Results for crystals of space group P6_222: volume per atom, band gap and density

Scope: 13 crystals of space group P6_222. Quantities: volume per atom, band gap and density. Method: PBEsol, run in VASP.

```
crystal,volume per atom (Å³),band gap (eV),density (g/cm³)
MoC2,8.5,0.0,7.767
YPO4,14.1,5.5,3.617
CePO4,15.6,0.0,4.167
NbAl2,16.6,0.0,4.903
Mg2Ni,16.6,0.0,3.573
Mg2Co,16.6,0.0,3.581
WSn2,19.2,0.0,12.159
Al2Sn,20.1,0.0,4.758
MoPb2,21.5,0.0,13.140
WPb2,21.7,0.0,15.293
MgF2,21.9,6.5,1.572
CrPb2,24.5,0.0,10.517
SiSe2,31.4,0.9,3.280
```

The data give no clear link between the band gap and the volume per atom. Of all entries, SiSe2 has the largest volume per atom (31.4 Å³). The smallest belongs to MoC2 (8.5 Å³). The series CrPb2 24.5 Å³, MoPb2 21.5 Å³, WPb2 21.7 Å³ replaces one element by the next one down its group. The volume per atom does not change monotonically.